The following values are calculated, not measured: work function and density of states near the Fermi level for 6 films with (100) faces, obtained with PBEsol+D3(BJ) in VASP. The geometries used here come from an earlier relaxation with PBE.

```
crystal       crystal structure                     film  work function (eV)  DOS within 0.2 eV of the Fermi level (states/eV per atom)
InBi(100)                     –  10 Å, Bi at the surface               4.030                                                       0.40
AlAg(100)                  P2/m                    3.7 Å               4.037                                                       0.31
In2BiSb(100)                  –  10 Å, Sb at the surface               4.123                                                       0.35
Al3Ga(100)               P2_1/m                   19.9 Å               4.291                                                       0.40
In2BiAs(100)                  –  10 Å, As at the surface               4.319                                                       0.29
La2CuO4(100)             I4/mmm                   10.0 Å               4.394                                                       0.24
```

On the whole, the density of states near the Fermi level runs against the work function: where the work function is larger, the density of states near the Fermi level is usually lower. This does not hold for Al3Ga(100) and AlAg(100). Although the work function of Al3Ga(100) is larger (4.291 eV compared with 4.037 eV), its density of states near the Fermi level is higher (0.40 states/eV per atom compared with 0.31 states/eV per atom). For InBi(100) the work function is 4.030 eV, and for AlAg(100) it is 4.037 eV, so the two are close. Their densities of states near the Fermi level, however, are 0.40 states/eV per atom and 0.31 states/eV per atom.